## Crystals of space group P3m1 and their calculated volume per atom and formation energy

Calculations with LDA in CP2K have given us the volume per atom and formation energy of 13 crystals of space group P3m1, which are set out in the table below. The column for mean atomic mass is derived from the formulas alone and required no calculation.

| crystal | mean atomic mass (u) | volume per atom (Å³) | formation energy (eV/atom) |
|---|---|---|---|
| Si3GeC4 | 26 | 10.412 | -0.09 |
| Si3CO8 | 19 | 14.866 | -2.37 |
| Al2Ga4P3N3 | 39 | 15.066 | -0.51 |
| Ga6AsP2N3 | 50 | 15.574 | -0.31 |
| AlBAs2 | 47 | 17.625 | -0.01 |
| Mo4Te4Se3S | 97 | 21.767 | -0.45 |
| Ga6SbAs5 | 76 | 23.156 | -0.28 |
| SiGe2Sn | 73 | 23.888 | 0.10 |
| MgPbAs2 | 95 | 27.836 | -0.12 |
| InGe2BiTe5 | 123 | 28.660 | -0.16 |
| In4SbAs3 | 101 | 29.115 | -0.16 |
| YGeSb3Te7 | 118 | 30.523 | -0.38 |
| Bi2TeSe | 156 | 30.653 | -0.23 |

The largest volume per atom in the table belongs to Bi2TeSe (30.653 Å³), and the smallest to Si3GeC4 (10.412 Å³). In most cases, the crystals whose volume per atom is larger are also those whose mean atomic mass is higher. This tendency does not hold everywhere. SiGe2Sn has a larger volume per atom than Mo4Te4Se3S (23.888 Å³ against 21.767 Å³), yet its mean atomic mass of 73 u is lower than the 97 u of Mo4Te4Se3S. If we group together the 4 crystals that contain tellurium, their mean volume per atom comes to 27.901 Å³, while the other crystals average 19.726 Å³.